For each of 7 crystals with the half-Heusler structure, the table gives lattice parameter a, elastic constant C44 and shear modulus. The values come from calculations with vdW-DF-cx, carried out in SIESTA 5.4.2.

\begin{tabular}{lrrr}
\hline
crystal & a (Å) & C44 (GPa) & shear modulus (GPa) \\
\hline
BaMgGe & 7.288 & 3.21 & 9.2 \\
LiMgAl & 6.374 & 5.14 & 5.8 \\
SrMgGe & 7.011 & 11.21 & 18.1 \\
LiMgSb & 6.413 & 28.52 & 17.0 \\
ScPdAs & 6.094 & 55.15 & 39.2 \\
ScPdP & 5.958 & 61.49 & 41.9 \\
HfNiGe & 5.821 & 76.54 & 77.5 \\
\hline
\end{tabular}

- Crystals with a larger lattice parameter a tend to have a lower elastic constant C44.
- An exception is SrMgGe: its lattice parameter a is larger than that of LiMgAl (7.011 Å against 6.374 Å), but its elastic constant C44 is higher (11.21 GPa against 5.14 GPa).
- The 4 crystals that contain magnesium have a mean lattice parameter a of 6.771 Å, the remaining ones a mean of 5.958 Å.
- HfNiGe has the smallest lattice parameter a in the table, at 5.821 Å. The largest lattice parameter a, 7.288 Å, is found for BaMgGe.